In the table that follows, 8 films that contain silicon are listed together with their minimum direct gap and electron affinity, as calculated with PBEsol in the unnamed plane-wave code.

\begin{tabular}{lrrrr}
\hline
crystal & crystal structure & film & minimum direct gap (eV) & electron affinity (eV) \\
\hline
Ag2HgSiTe4(100) & I-42m & 15.7 Å & 0.703 & 4.710 \\
CdCu2SiTe4(100) & I-42m & 12.2 Å & 0.703 & 4.620 \\
SiGe(110) & zinc blende & 17.6 Å, H-capped & 0.734 & 3.643 \\
SiSn(10-10) & wurtzite & 11.0 Å, H-capped & 0.748 & 3.688 \\
Si6As2N4O3(010) & – & 8 Å, As at the surface & 0.836 & 4.100 \\
SiS2(110) & I-42d & 9.7 Å & 2.396 & 4.324 \\
Si2N2O(110) & Cmc2\_1 & 14.1 Å & 3.938 & 3.008 \\
ZrSiO4(001) & I4\_1/a & 13.1 Å & 4.215 & 3.318 \\
\hline
\end{tabular}

In general, a larger electron affinity is accompanied by a smaller minimum direct gap, although the relation is not strict. An exception is provided by SiS2(110) and SiGe(110). The electron affinity is larger for SiS2(110), at 4.324 eV compared with 3.643 eV, yet the minimum direct gap of SiS2(110) is larger, at 2.396 eV compared with 0.734 eV. When the 3 crystals that contain oxygen are taken separately, their minimum direct gaps average 2.996 eV. The other crystals average 1.057 eV.